Computed values of minimum direct gap and effective hole mass for crystals that contain selenium

Using LDA in FLEUR MaX-R8.1, the minimum direct gap and effective hole mass were calculated for 11 crystals that contain selenium, and these values make up the table below. For the structures, I used geometries that had been relaxed earlier with PBE+D3(BJ). The column for mean atomic mass follows from the formula alone and is therefore not a calculated result.

| crystal | structure | minimum direct gap (eV) | hole mass (mₑ) | mean atomic mass (u) |
|---|---|---|---|---|
| In2SeS | P6_3mc | 0.358 | 0.139 | 85.17 |
| GaIn3Se2S2 | P3m1 | 0.370 | 0.237 | 79.53 |
| In2SeS | C2/m | 0.653 | 0.252 | 85.17 |
| HfPtSe2S2 | P2/m | 0.573 | 0.487 | 99.27 |
| WMoTe2Se2 | P-6m2 | 0.579 | 0.586 | 115.49 |
| MoSeS | R3m | 1.670 | 0.761 | 68.99 |
| WMoSe2S2 | Pm | 1.386 | 0.767 | 83.64 |
| MoTeSe | P-6m2 | 0.699 | 0.770 | 100.84 |
| MoSeS | P-3m1 | 1.583 | 0.770 | 68.99 |
| MoSe2 | P6_3/mmc | 1.461 | 0.901 | 84.63 |
| MoTeSe | P6_3mc | 1.291 | 1.075 | 100.84 |

The minimum direct gap and the effective hole mass appear to be linked, since a larger minimum direct gap generally comes with a larger effective hole mass in this set. When MoSeS (R3m) and MoTeSe (P6_3mc) are compared, the tendency is reversed: MoSeS (R3m) has the larger minimum direct gap, 1.670 eV against 1.291 eV, yet its effective hole mass is smaller, 0.761 mₑ against 1.075 mₑ.

Whether all of these crystals can be made is not something these calculations can show, and some of them are purely hypothetical.